For 17 crystals that contain magnesium, the table gives the effective hole mass and effective electron mass as calculated in VASP 6.6.1 at the HSE06 level.

```
crystal                hole mass (mₑ)  electron mass (mₑ)
MgTiO3 (R3c)                     1.91               1.701
Mg2C3 (Pnnm)                     1.17               0.439
SrMg2AsP (P3m1)                  0.31               0.368
MgAlNO (Pmc2_1)                  1.39               0.312
LiMg2GaS4 (I-42m)                0.72               0.305
SrMgO2 (P4/mmm)                  1.00               0.302
Sr2MgSb2 (Cmc2_1)                0.43               0.293
MgPb2SeS2 (P-3m1)                0.25               0.272
MgGeN2 (I-42d)                   0.58               0.254
MgGeN2 (R-3m)                    0.94               0.223
KLiMgTe2 (I-4m2)                 0.68               0.221
MgSiSbAs (I2_12_12_1)            0.21               0.187
Mg3CdSe4 (P-43m)                 0.47               0.187
MgHgTe2 (I-42d)                  0.27               0.121
Mg2CdHgTe4 (P3m1)                0.26               0.112
MgGeAs2 (I-42d)                  0.20               0.104
MgGeSbAs (P-4)                   0.17               0.097
```

Of all entries, MgTiO3 has the largest effective electron mass (1.701 mₑ) and MgGeSbAs the smallest effective electron mass (0.097 mₑ). The effective hole mass and the effective electron mass tend to rise together: a larger effective hole mass usually comes with a larger effective electron mass. MgGeN2 (R-3m) and SrMg2AsP go against this tendency. MgGeN2 (R-3m) has the larger effective hole mass (0.94 mₑ against 0.31 mₑ), yet its effective electron mass is smaller: 0.223 mₑ against 0.368 mₑ. The mean effective electron mass is 0.772 mₑ among the 3 crystals that contain oxygen and 0.227 mₑ among the rest.